### Densities of states near the Fermi level of crystals that contain oxygen

The table below lists the densities of states near the Fermi level of 14 crystals that contain oxygen, calculated with r2SCAN in the unnamed code. The structures used were not relaxed with the present method but had been relaxed earlier with PBE. The column with the mean atomic mass is derived from the formula, not from the calculated results.

```
crystal    structure  DOS within 0.2 eV of the Fermi level (states/eV per atom)  mean atomic mass (u)
HfWO4           Cmmm                                                       0.74                    71
BaCu2GeO4      P-3m1                                                       0.61                    50
InCuO2          P3m1                                                       0.43                    53
TiNbO4         I-4m2                                                       0.42                    34
SrNb3O6          R3m                                                       0.41                    46
Cu2GePbO4      P-3m1                                                       0.37                    59
GaCuO2           R3m                                                       0.36                    41
SrZrTi2O6        R32                                                       0.33                    37
SrNb2PbO6     P4/mmm                                                       0.31                    58
SrCaNb2O6       Pmm2                                                       0.26                    41
Sr2ZrNbO6     P4/mmm                                                       0.22                    46
In2CO            R3m                                                       0.19                    64
Ga2CO           P3m1                                                       0.11                    42
MgCd2GeO4       P3m1                                                       0.11                    48
```

When density of states near the Fermi level is compared with mean atomic mass, no clear pattern is found for these crystals.